Band gap and mean nearest-neighbour distance of crystals that contain gallium

For 8 crystals that contain gallium, we calculated the band gap and mean nearest-neighbour distance using AM05 as implemented in SIESTA, and the results are collected here.

\begin{tabular}{lrrr}
\hline
crystal & structure & band gap (eV) & mean nearest-neighbour distance (Å) \\
\hline
GaCuO2 & R-3m & 0.886 & 1.887 \\
ScGaIn4N6 & P3 & 0.959 & 2.067 \\
Al4GaP5 & I-4m2 & 1.492 & 2.375 \\
SrGa3Pt & I4mm & 0.000 & 2.660 \\
NaGa2AgTe4 & I-4 & 0.745 & 2.714 \\
BaGa3Pt & I4mm & 0.000 & 2.714 \\
GaAg2Au & P-6m2 & 0.000 & 2.810 \\
GaIn10Sn & C2 & 0.000 & 3.245 \\
\hline
\end{tabular}

As a general tendency, the mean nearest-neighbour distance is smaller in crystals whose band gap is larger. The trend does not hold for Al4GaP5 and GaCuO2. Although Al4GaP5 has the larger band gap (1.492 eV versus 0.886 eV), its mean nearest-neighbour distance of 2.375 Å is larger than the 1.887 Å of GaCuO2. In this set, the mean nearest-neighbour distance spans 1.887 Å (GaCuO2) to 3.245 Å (GaIn10Sn).